# Effective hole mass, effective electron mass and band gap of crystals of four elements

The table below lists the effective hole mass, effective electron mass and band gap of 12 crystals of four elements, as calculated with r2SCAN+D3(BJ) in the unnamed plane-wave code. The calculations start from structures that had already been relaxed at the r2SCAN level. Unlike the other columns, the mean atomic mass is obtained from the formula alone and not from the calculations. Calculations of this kind do not establish whether all of these crystals can be made, and some of them exist only on paper.

```
crystal      structure  hole mass (mₑ)  electron mass (mₑ)  band gap (eV)  mean atomic mass (u)
KScZr2O6          Amm2            1.80                1.63            3.9                    36
Al2GaInO6           Cm            1.10                0.31            3.2                    33
La3Si2N3O4       I-4m2            1.06                0.51            1.4                    48
Sc3AlGa2N6          Cm            0.65                0.35            2.6                    32
La3Ti2N3O4       I-4m2            0.63                0.49            1.4                    52
AlGa3P2N2           Cm            0.46                0.17            0.7                    41
YSc5In2N8          R3m            0.44                0.49            1.0                    41
Zn2Cd3Se2S3        R3m            0.42                0.14            1.2                    72
Mg2Cd2Te3S          Cm            0.39                0.18            1.7                    86
Zn2BeSe2S         P3m1            0.36                0.18            2.5                    55
AlIn3AsP3           Cm            0.21                0.10            1.4                    67
Ga3In4AsP6          Cm            0.18                0.09            1.2                    66
```

The largest effective hole mass in the table belongs to KScZr2O6 (1.80 mₑ), the smallest to Ga3In4AsP6 (0.18 mₑ). For most pairs of crystals in the table, the one with the larger effective electron mass also has the larger effective hole mass. The tendency does not hold for La3Ti2N3O4 and Al2GaInO6. With an effective electron mass of 0.49 mₑ, La3Ti2N3O4 exceeds Al2GaInO6 (0.31 mₑ) in this respect, but its effective hole mass of 0.63 mₑ is smaller than that of Al2GaInO6, which is 1.10 mₑ. The same departure is seen for Zn2BeSe2S relative to Zn2Cd3Se2S3: with 0.18 mₑ against 0.14 mₑ, Zn2BeSe2S has the larger effective electron mass, and yet its effective hole mass (0.36 mₑ) is smaller than that of Zn2Cd3Se2S3 (0.42 mₑ). Of the crystals listed, 4 contain oxygen. Their effective hole mass averages 1.15 mₑ, while the remaining crystals average 0.39 mₑ.